# Computed values of maximum atomic spin moment and maximum gap near the Fermi level in point defects in crystals that contain aluminium

This table covers 6 point defects in crystals that contain aluminium. For each crystal it gives maximum atomic spin moment and maximum gap near the Fermi level. The values come from vdW-DF-C09 calculations run in SIESTA. Structure relaxation was done in a separate step with PBE.

<table>
<tr><th>crystal</th><th>crystal structure</th><th>defect</th><th>max. spin moment of an atom (μB)</th><th>max. gap near the Fermi level (eV)</th></tr>
<tr><td>ScAl2InO6</td><td>R3</td><td>W-doped, cell of 40 atoms</td><td>2.2</td><td>3.1</td></tr>
<tr><td>VAl3O6</td><td>R3</td><td>Cd-doped, cell of 40 atoms</td><td>1.5</td><td>1.9</td></tr>
<tr><td>AlBSbAs</td><td>R3m</td><td>H interstitial, cell of 29 atoms</td><td>0.4</td><td>0.2</td></tr>
<tr><td>AlBN2</td><td>P3m1</td><td>Pb-doped, cell of 36 atoms</td><td>0.3</td><td>2.1</td></tr>
<tr><td>La2AlGaO6</td><td>R-3</td><td>Hg-doped, cell of 40 atoms</td><td>0.2</td><td>3.5</td></tr>
<tr><td>AlGaIn2O6</td><td>R3</td><td>Hg-doped, cell of 40 atoms</td><td>0.1</td><td>1.1</td></tr>
</table>

The maximum atomic spin moment does not follow the maximum gap near the Fermi level in any clear way here. Of all crystals in the table, W-doped ScAl2InO6 has the largest maximum atomic spin moment, with 2.2 μB. Hg-doped AlGaIn2O6 has the smallest, with 0.1 μB.